### Crystals of three elements: calculated density, Poisson's ratio and estimated Vickers hardness

For 15 crystals of three elements, the density, Poisson's ratio and estimated Vickers hardness were calculated with PET-MAD-S 1.6 using UPET, and the results are collected in the table.

```
crystal           density (g/cm³)  Poisson's ratio  estimated Vickers hardness (GPa)
Al2PN (Pmc2_1)                2.8           0.2660                              11.1
Si10GeSn5 (P2)                4.0           0.2610                               5.8
Ga3In2As5 (C2)                5.4           0.2575                               5.1
Si5Ge2C3 (C2)                 3.9           0.1970                              16.1
In3SbP2 (C222)                5.1           0.2969                               4.0
Si3GeC2 (Cmc2_1)              3.9           0.2006                              17.4
Al7As6P (R3m)                 3.5           0.2558                               6.1
AlGa3Sb4 (P-4m2)              5.2           0.2648                               4.2
In5Sb3P2 (Imm2)               5.4           0.2951                               3.6
In5SbP4 (Imm2)                5.0           0.2968                               4.2
Si21GeSn2 (Cmm2)              2.8           0.2774                               6.0
Ga2BP3 (Imm2)                 4.0           0.2099                              10.8
Al8As5P3 (Cm)                 3.2           0.2533                               6.4
AlB6P7 (R3m)                  2.9           0.1888                              17.8
B3PN2 (I-4m2)                 3.3           0.1734                              31.8
```

B3PN2 gave the highest estimated Vickers hardness of all the crystals listed (31.8 GPa), and In5Sb3P2 gave the lowest estimated Vickers hardness (3.6 GPa). Across the table, the Poisson's ratio was generally lower for crystals whose estimated Vickers hardness was higher. Against this tendency, Al2PN had a higher estimated Vickers hardness than Ga3In2As5 (11.1 GPa against 5.1 GPa) but a Poisson's ratio that was higher (0.2660 against 0.2575).